Outward shift of the neighbours, defect formation energy and maximum atomic spin moment of point defects in crystals that contain cobalt

The table lists the outward shift of the neighbours, defect formation energy and maximum atomic spin moment of 10 point defects in crystals that contain cobalt, calculated with PBEsol in the unnamed plane-wave code.

| crystal | crystal structure | defect | mean outward shift of neighbours (Å) | defect formation energy (eV) | max. spin moment of an atom (μB) |
|---|---|---|---|---|---|
| MnCo4Ni3 | P-4m2 | Mn vacancy, cell of 31 atoms | -0.048 | 2.026 | 2.8 |
| NaCoO2 | R-3m | Na vacancy, cell of 27 atoms | 0.032 | 1.504 | 0.1 |
| FeCo2NiB2 | Cm | Fe vacancy, cell of 35 atoms | -0.036 | 1.836 | 1.9 |
| YMnCo | Imma | Co vacancy, cell of 35 atoms | 0.038 | 2.345 | 2.3 |
| Al6Co3NiRu2 | Pmmm | Al-on-Co antisite (site 1 of 2), cell of 24 atoms | 0.123 | 1.287 | 0.1 |
| TiCoF6 | Fm-3m | Co vacancy, cell of 31 atoms | 0.105 | 2.809 | 2.9 |
| Co3O4 | Fd-3m | O vacancy, cell of 27 atoms | -0.080 | 3.573 | 2.0 |
| CoAgO2 | P6_3/mmc | Co vacancy, cell of 31 atoms | 0.126 | 3.760 | 0.5 |
| NbAlCo2 | Heusler | Co-on-Nb antisite, cell of 32 atoms | -0.023 | 1.429 | 1.4 |
| FeCo2Pt | Pmmm | Co-on-Pt antisite, cell of 32 atoms | -0.053 | 0.398 | 2.7 |

Of all entries, the Co vacancy in CoAgO2 has the highest defect formation energy (3.760 eV) and the Co-on-Pt antisite in FeCo2Pt the lowest defect formation energy (0.398 eV). No clear trend links the maximum atomic spin moment to the defect formation energy across these crystals. The mean defect formation energy is 2.946 eV among the 3 crystals that contain oxygen and 1.733 eV among the rest. All defects here are neutral, and their energies are for atoms exchanged with the pure elements.